Calculated band gap, ionisation energy, mean nearest-neighbour distance and electron affinity of single layers

We calculated the band gap, ionisation energy, mean nearest-neighbour distance and electron affinity of 11 single layers with LDA, using VASP 6.6.1, and collect the results in the table below.

```
crystal	band gap (eV)	ionisation energy (eV)	mean nearest-neighbour distance (Å)	electron affinity (eV)
BN	4.6	6.1	1.438	1.48
GeC	2.1	5.1	1.860	3.01
HfO2	4.9	8.2	2.072	3.30
GeS	1.2	4.7	2.364	3.49
WTe2	1.2	5.0	2.702	3.73
W3Se4S2	1.7	5.5	2.443	3.80
Mo2TeSe3	1.5	5.4	2.532	3.92
Mo2TeS3	1.5	5.5	2.425	4.06
SnSb2Te4	0.5	5.0	3.024	4.47
HfSe2	0.3	5.6	2.636	5.25
Zr2Se3S	0.8	6.6	2.580	5.82
```

For the majority of entries, a crystal whose band gap is larger than that of another has a smaller mean nearest-neighbour distance. For W3Se4S2 and GeS the trend is reversed: W3Se4S2 has the larger band gap of the two (1.7 eV against 1.2 eV), while its mean nearest-neighbour distance is larger (2.443 Å against 2.364 Å). Values of the band gap span the interval between 0.3 eV, found for HfSe2, and 4.9 eV, found for HfO2.